### Computed mean nearest-neighbour distance, effective electron mass and effective hole mass of crystals of space group Ima2

Calculated values of mean nearest-neighbour distance, effective electron mass and effective hole mass follow for 15 crystals of space group Ima2. Method: PBEsol. Program: VASP.

| crystal | mean nearest-neighbour distance (Å) | electron mass (mₑ) | hole mass (mₑ) |
|---|---|---|---|
| GaAlSb2 | 2.65 | 0.036 | 0.08 |
| Al3InSbAs3 | 2.51 | 0.083 | 0.20 |
| MgZn2HgSe2S2 | 2.41 | 0.108 | 0.27 |
| Al2SbAs | 2.52 | 0.119 | 0.20 |
| MgZn2CdO4 | 1.98 | 0.187 | 0.55 |
| MgZnO2 | 1.97 | 0.249 | 0.79 |
| GeSnN2 | 1.95 | 0.256 | 0.56 |
| Al2AsP | 2.39 | 0.295 | 0.29 |
| GaBP2 | 2.08 | 0.334 | 0.27 |
| GaBSeO2 | 1.71 | 0.358 | 2.46 |
| Lu2SO2 | 2.29 | 0.447 | 1.78 |
| TeSeO4 | 1.80 | 0.457 | 1.29 |
| Cs2SiAsP | 2.79 | 0.545 | 0.67 |
| MgZn2GeO4 | 1.98 | 0.792 | 2.22 |
| CO2 | 1.39 | 1.062 | 2.86 |

The mean nearest-neighbour distance ranges from 1.39 Å for CO2 to 2.79 Å for Cs2SiAsP. Crystals with a larger effective hole mass mostly have a smaller mean nearest-neighbour distance. Cs2SiAsP and GaBP2 do not fit. With 0.67 mₑ against 0.27 mₑ, Cs2SiAsP has the larger effective hole mass. Its mean nearest-neighbour distance, 2.79 Å, is nonetheless larger than that of GaBP2, 2.08 Å. Lu2SO2 and GeSnN2 are another exception. Lu2SO2 has the larger effective hole mass (1.78 mₑ against 0.56 mₑ), but its mean nearest-neighbour distance is larger (2.29 Å against 1.95 Å).